For 13 crystals that contain selenium, the mean nearest-neighbour distance and density were computed with UPET 0.3.1 using PET-MAD-S 1.6+D3(BJ). The values are collected in the table below. The mean atomic mass is not a calculated result. It follows directly from the chemical formula.

| crystal | mean atomic mass (u) | mean nearest-neighbour distance (Å) | density (g/cm³) |
|---|---|---|---|
| Hg3SeS2 (P3m1) | 124.14 | 2.581 | 7.679 |
| Bi4Te4SeS (C2/m) | 145.74 | 3.031 | 7.573 |
| Bi4Te3Se2S (Pm) | 140.87 | 2.906 | 7.483 |
| Zn2Hg2TeSe3 (Pm) | 112.06 | 2.543 | 6.906 |
| BiSb3Te4Se2 (R3m) | 124.26 | 2.977 | 6.593 |
| WMo3SeS7 (P3m1) | 64.59 | 2.415 | 5.915 |
| Sb4Se3S3 (C2/m) | 82.01 | 2.734 | 5.301 |
| GeSnSe2S2 (Cm) | 68.90 | 2.510 | 4.993 |
| Al4Cu4TeSe3S4 (P1) | 53.43 | 2.327 | 4.393 |
| ZnAl2Se4 (I-42m) | 62.18 | 2.408 | 4.391 |
| Ca4Se3S (Pm-3m) | 53.66 | 2.923 | 3.568 |
| Rb2Se (antifluorite) | 83.30 | 3.450 | 3.282 |
| Be8SeS7 (F-43m) | 23.47 | 2.104 | 2.684 |

A larger mean nearest-neighbour distance generally goes along with a higher mean atomic mass in this table. A comparison of Ca4Se3S with Zn2Hg2TeSe3 runs the other way. With 2.923 Å against 2.543 Å, the mean nearest-neighbour distance of Ca4Se3S is larger, while its mean atomic mass, 53.66 u against 112.06 u, is lower.

A further exception is provided by Rb2Se and Bi4Te3Se2S. Although Rb2Se has the larger mean nearest-neighbour distance (3.450 Å against 2.906 Å), its mean atomic mass is lower than that of Bi4Te3Se2S (83.30 u against 140.87 u). The largest mean nearest-neighbour distance in the table, 3.450 Å, belongs to Rb2Se, whereas Be8SeS7 has the smallest, 2.104 Å. Between Bi4Te3Se2S and Ca4Se3S, the mean nearest-neighbour distance hardly differs (2.906 Å compared with 2.923 Å), while the mean atomic mass differs markedly (140.87 u compared with 53.66 u).